Computed formation energy, density and volume per atom, crystals that contain germanium

The table lists the formation energy, density and volume per atom of 18 crystals that contain germanium, calculated with AM05 in VASP. The mean atomic mass is given for reference. It comes from the formula, not from the calculations.

```
crystal      structure  formation energy (eV/atom)  density (g/cm³)  mean atomic mass (u)  volume per atom (Å³)
TaPt4Ge          P-6m2                      -0.380           18.388                172.32                  15.6
RuOs3GeSn3          P1                       0.214           13.941                137.56                  16.4
Ta3Co3Si2Ge        P-6                      -0.609           11.842                 94.27                  13.2
Pd6Si2Ge           P-6                      -0.737           10.040                 85.26                  14.1
Ta3Si5Ge            Cm                      -0.504            9.591                 83.99                  14.5
Ti2TaGe6          C222                      -0.482            8.448                 79.16                  15.6
TaGeSnC           Pmm2                       0.597            8.277                 96.08                  19.3
ZrCo6Si2Ge4      P-6m2                      -0.541            8.177                 60.89                  12.4
CoGe2             Cmce                      -0.256            8.061                 68.06                  14.0
TiCoGe2         Pmn2_1                      -0.373            7.529                 63.02                  13.9
LiGePb        P6_3/mmc                      -0.031            7.187                 95.59                  22.1
Ti2VGe6           C222                      -0.455            7.143                 64.72                  15.0
GeSn                P2                       0.104            7.014                 95.67                  22.6
Ge2Pb            P-6m2                       0.254            6.749                117.49                  28.9
Ti2SiGe           C2/m                      -0.585            5.508                 49.11                  14.8
Si5Ge3Sn4           Cm                       0.175            4.177                 69.43                  27.6
SiGe          wurtzite                       0.027            3.940                 50.36                  21.2
SiGe5P8             Pm                       0.206            3.366                 45.64                  22.5
```

Most crystals with a larger volume per atom also show a higher formation energy. Ti2TaGe6 departs from the tendency relative to CoGe2: a larger volume per atom (15.6 Å³ against 14.0 Å³) with a lower formation energy (-0.482 eV/atom against -0.256 eV/atom). Mean formation energy: 0.272 eV/atom for the 4 crystals that contain tin, -0.319 eV/atom for the rest.